Computed maximum atomic spin moment and distance to the site's neighbours for point defects in crystals that contain oxygen

For 7 point defects in crystals that contain oxygen, we calculated the maximum atomic spin moment and distance to the site's neighbours with PBEsol, using the unnamed code. The results are collected in the table below.

| crystal | crystal structure | defect | max. spin moment of an atom (μB) | mean distance to neighbours (Å) |
|---|---|---|---|---|
| ZrHfGe2O8 | I-4 | Al-doped, cell of 24 atoms | 0.10 | 1.8019 |
| TiO2 | P6_222 | Al-doped, cell of 27 atoms | 0.14 | 1.7536 |
| CaV2O6 | C2/m | W-doped, cell of 27 atoms | 0.20 | 1.8612 |
| GaCuW2O8 | P2 | F-doped, cell of 24 atoms | 0.27 | 2.1301 |
| Tl2O | – | 11.1% N, sheet | 0.53 | 2.5103 |
| BSbO4 | I4_1/amd | 12.5% Mo | 0.53 | 2.0587 |
| MnNiHO3 | Cmc2_1 | Au-doped, cell of 24 atoms | 3.19 | 2.1456 |

Broadly, where the maximum atomic spin moment is larger, the distance to the site's neighbours is larger too. One exception is given by Al-doped TiO2 and Al-doped ZrHfGe2O8: the maximum atomic spin moment is larger for Al-doped TiO2 (0.14 μB) than for Al-doped ZrHfGe2O8 (0.10 μB), while the distance to the site's neighbours is smaller for Al-doped TiO2 (1.7536 Å) than for Al-doped ZrHfGe2O8 (1.8019 Å). At the top end of the distance to the site's neighbours values sits Tl2O with 11.1% N with 2.5103 Å. At the bottom end is Al-doped TiO2 with 1.7536 Å.